The table lists the lattice parameter a and shear modulus of 13 crystals of space group P3m1 that contain arsenic, calculated with MACE-MPA-0 in MACE 0.3.16. Whether each of these crystals can be made is not something such calculations reveal, and some are known only on paper.

```
crystal       a (Å)  shear modulus (GPa)
Al2B2AsPN2   3.2393                 72.4
AlBAsN       3.2937                 67.0
Al5InAsN5    3.2739                 51.3
GaB3As4      3.4711                 44.1
Al3AsPN      3.6186                 33.6
SrZn2AsP     4.1951                 31.8
Al3SbAsP     4.0726                 31.4
AlGa3SbAs3   4.1399                 27.7
AlGa5Sb3As3  4.2198                 27.6
Al2InAs3     4.1451                 27.5
GaCuPtAs     3.8850                 21.6
Li3Ag3AsP    4.4662                 17.8
Ga2BiAs      4.2831                 16.8
```

Where the lattice parameter a is larger, the shear modulus is mostly lower. Compare SrZn2AsP with GaCuPtAs: the lattice parameter a is 4.1951 Å and 3.8850 Å respectively, so SrZn2AsP has the larger lattice parameter a, yet its shear modulus is higher (31.8 GPa against 21.6 GPa). The highest shear modulus belongs to Al2B2AsPN2 (72.4 GPa) and the lowest to Ga2BiAs (16.8 GPa). Crystals that contain boron (3 of them) have an average shear modulus of 61.2 GPa, and the others one of 28.7 GPa.